**Calculated effective electron mass and lattice parameter a of crystals of space group Pnma**

The following table holds calculated values of the effective electron mass and lattice parameter a for 7 crystals of space group Pnma. The calculations were done with PBE+D3(BJ) in CP2K. The column with the mean atomic mass is given by the formula alone and is not a calculated result.

| crystal | electron mass (mₑ) | a (Å) | mean atomic mass (u) |
|---|---|---|---|
| Sb2Se3 | 0.163 | 11.79 | 96.09 |
| Li2HIO | 0.394 | 10.01 | 31.56 |
| Li2HClO | 0.570 | 9.61 | 13.27 |
| SrSnS3 | 0.679 | 8.15 | 60.50 |
| K3LiGe4 | 0.390 | 7.63 | 51.84 |
| BiSBr | 0.377 | 8.21 | 106.98 |
| Rb3LiGe4 | 0.312 | 7.90 | 69.23 |

Of all crystals listed, SrSnS3 has the largest effective electron mass, at 0.679 mₑ, and Sb2Se3 the smallest, at 0.163 mₑ. Where the effective electron mass is larger, the mean atomic mass is mostly lower. This does not hold for SrSnS3 and Li2HIO. The effective electron mass of SrSnS3 is larger (0.679 mₑ against 0.394 mₑ), but its mean atomic mass is higher, at 60.50 u against 31.56 u.